**Substitution energy and maximum atomic spin moment of point defects in crystals that contain selenium**

Listed are 16 point defects in crystals that contain selenium together with their substitution energy and maximum atomic spin moment. The values were calculated in the unnamed plane-wave code with PBEsol.

| crystal | crystal structure | defect | substitution energy (eV) | max. spin moment of an atom (μB) |
|---|---|---|---|---|
| K3NaSe2O8 | P-3m1 | V-doped, cell of 42 atoms | -3.5 | 0.33 |
| GaCuSe2 | I-42d | Ti-doped, cell of 32 atoms | -0.3 | 0.71 |
| ZnAg2GeSe4 | I-4 | Cl-doped, cell of 32 atoms | 0.1 | 0.17 |
| V3As2Se3 | P-62m | Si-doped, cell of 24 atoms | 0.5 | 0.91 |
| GeAsSe | – | In-doped, sheet, cell of 24 atoms | 0.7 | 0.06 |
| Nb3ReSe8 | – | W-doped, sheet, cell of 36 atoms | 0.9 | 0.00 |
| GeSnSeS3 | P1 | As-doped, cell of 36 atoms | 1.4 | 0.27 |
| Ga2HgSe4 | I-4 | Sb-doped, cell of 35 atoms | 1.8 | 0.19 |
| ScSiSe3 | – | Tl-doped, sheet, cell of 40 atoms | 2.1 | 0.14 |
| VSe2 | – | Sb-doped, sheet, cell of 36 atoms | 2.4 | 0.52 |
| InCuSe2 | I-42d | Mo-doped, cell of 32 atoms | 2.4 | 0.72 |
| CoSe | NiAs type | Sb-doped, cell of 36 atoms | 2.7 | 0.80 |
| Ba3In2SeO5 | P4/mmm | P-doped, cell of 44 atoms | 3.0 | 0.69 |
| MgSe | zinc blende | Ag-doped, cell of 54 atoms | 3.4 | 0.17 |
| ZnSe2O5 | Pbcn | N-doped, cell of 32 atoms | 4.0 | 0.33 |
| Ag3SeNO3 | R3c | Br-doped, cell of 32 atoms | 4.2 | 0.16 |

At the upper end of the maximum atomic spin moment values stands Si-doped V3As2Se3, with 0.91 μB. At the lower end stands W-doped Nb3ReSe8, with 0.00 μB. For this set of crystals, knowing the maximum atomic spin moment gives little indication of the substitution energy. For the subset of 3 crystals that contain germanium, the average maximum atomic spin moment amounts to 0.17 μB, whereas the other crystals give an average of 0.44 μB. The energies listed apply to neutral defects, where atoms are exchanged with the pure elements.